# Table: maximum gap near the Fermi level and outward shift of the neighbours of point defects in crystals that contain indium

The table below lists the maximum gap near the Fermi level and outward shift of the neighbours of 11 point defects in crystals that contain indium, calculated with PBEsol in Quantum ESPRESSO.

\begin{tabular}{lrrrr}
\hline
crystal & crystal structure & defect & max. gap near the Fermi level (eV) & mean outward shift of neighbours (Å) \\
\hline
In3AsP2 & P3m1 & In vacancy (next to 1 As and 3 P), cell of 23 atoms & 0.269 & -0.28 \\
Ga3InP4 & P-43m & P-on-In antisite, cell of 32 atoms & 0.575 & -0.09 \\
GaInP2 & P3m1 & P vacancy (next to 3 Ga and 1 In), cell of 35 atoms & 0.248 & -0.16 \\
ScInN2 & R-3m & Sc vacancy, cell of 27 atoms & 2.244 & 0.17 \\
Y2Sc2InN5 & C2/m & N vacancy (next to 2 Sc and 4 Y), cell of 29 atoms & 0.777 & 0.08 \\
TiInF4 & P-43m & Ti-on-In antisite, cell of 24 atoms & 3.510 & -0.56 \\
Al2In2PN3 & Pm & In vacancy (next to 2 N and 2 P), −2.4\% biaxial strain in the (001) plane, cell of 31 atoms & 0.419 & -0.29 \\
AlGaIn2S6 & R3 & In vacancy (site 2 of 2), cell of 29 atoms & 0.951 & -0.10 \\
AlGa2InO6 & R3 & Ga-on-In antisite, cell of 40 atoms & 2.635 & -0.11 \\
YScAlInN4 & P2/m & Y-on-Sc antisite, cell of 32 atoms & 1.403 & 0.07 \\
Al3InAs3P & Amm2 & P-on-Al antisite (next to 4 As), cell of 32 atoms & 0.292 & 0.05 \\
\hline
\end{tabular}

At the top of the range for maximum gap near the Fermi level is the Ti-on-In antisite in TiInF4, with 3.510 eV. At the bottom is the P vacancy in GaInP2, with 0.248 eV. Knowing the outward shift of the neighbours of a crystal in this table tells us little about its maximum gap near the Fermi level. Averaged over the 5 crystals that contain phosphorus, the maximum gap near the Fermi level is 0.361 eV. The remaining crystals average 1.920 eV.